Transverse speeds of sound of selected crystals of three elements

The following table summarizes calculated transverse speeds of sound for 15 crystals of three elements. The calculations employed PBEsol as implemented in the unnamed code. The mean atomic mass is fixed by the chemical formula and therefore does not depend on the calculations.

```
crystal          transverse speed of sound (km/s)  mean atomic mass (u)
TaAg3Pt (Cm)                                2.079                139.93
ZnSnTe2 (Cm)                                1.755                109.82
CdPbS2 (C2/m)                               2.016                 95.93
Ga7Sb6As (R3m)                              2.394                 92.40
ZrTa4C5 (C2/m)                              4.171                 87.51
PdSnS (Pca2_1)                              2.570                 85.73
In2AsP (P3m1)                               2.323                 83.88
GaInAs2 (P3m1)                              2.388                 83.60
Ta3VC4 (Cmmm)                               4.233                 80.23
Ca2AuN (Cmcm)                               2.363                 72.78
Y4TaN5 (I4)                                 4.184                 60.66
Zr4C3N (Pm-3m)                              5.159                 51.87
Al7As6P (R3)                                3.381                 47.81
Fe6Si2B (P-62m)                             3.739                 44.67
ScAlN2 (P-4m2)                              4.152                 24.99
```

The mean atomic mass generally runs counter to the transverse speed of sound, being lower in crystals whose transverse speed of sound is higher. One departure from the trend concerns ZrTa4C5 and Ca2AuN: the transverse speed of sound of ZrTa4C5 is higher (4.171 km/s versus 2.363 km/s), yet its mean atomic mass (87.51 u) is higher than that of Ca2AuN (72.78 u). Ta3VC4 and ScAlN2 are almost identical in transverse speed of sound, with 4.233 km/s and 4.152 km/s, but differ markedly in mean atomic mass: 80.23 u against 24.99 u.